Calculations with the unnamed plane-wave code at the PBEsol level have now been completed for 11 films with (11-20) faces that contain bromine, and the table gives their band gap, mean nearest-neighbour distance, surface energy and electron affinity.

```
crystal             crystal structure    film  band gap (eV)  mean nearest-neighbour distance (Å)  surface energy (J/m²)  electron affinity (eV)
Ca2BrCl3(11-20)                 P-6m2   9.4 Å          4.150                               2.6463                   0.11                     2.0
Na3I2Br(11-20)                  P-6m2   6.5 Å          3.526                               2.9530                   0.21                     2.4
RbBrO3(11-20)                     R3m  12.3 Å          4.038                               1.9210                   0.17                     2.6
KBrO3(11-20)                      R3m  17.8 Å          3.814                               1.8913                   0.16                     2.6
CsVBr3(11-20)                P6_3/mmc   7.5 Å          0.311                               2.7718                   0.14                     2.7
LiCuBrCl(11-20)                  P3m1   9.7 Å          2.109                               2.3035                   0.10                     3.1
Mg2BrCl3(11-20)                 P-6m2   6.5 Å          3.078                               2.4154                   0.08                     3.6
RbPb2AsBr2(11-20)               P-6m2   6.4 Å          0.501                               3.0190                   0.32                     3.9
AgBr(11-20)                  wurtzite   8.7 Å          1.632                               2.5871                   0.09                     4.4
Cs2TiBr3Cl3(11-20)                R3m  14.8 Å          1.700                               2.6620                   0.09                     4.8
GaAgBrN(11-20)                    R3m   8.3 Å          0.765                               2.0816                   0.40                     5.5
```

Where the band gap is larger, the electron affinity is usually smaller. The trend does not hold for Cs2TiBr3Cl3(11-20) and CsVBr3(11-20). Although Cs2TiBr3Cl3(11-20) has the larger band gap (1.700 eV against 0.311 eV), its electron affinity is larger: 4.8 eV against 2.7 eV. Ranked by band gap, Ca2BrCl3(11-20) stands at the top with 4.150 eV and CsVBr3(11-20) at the bottom with 0.311 eV.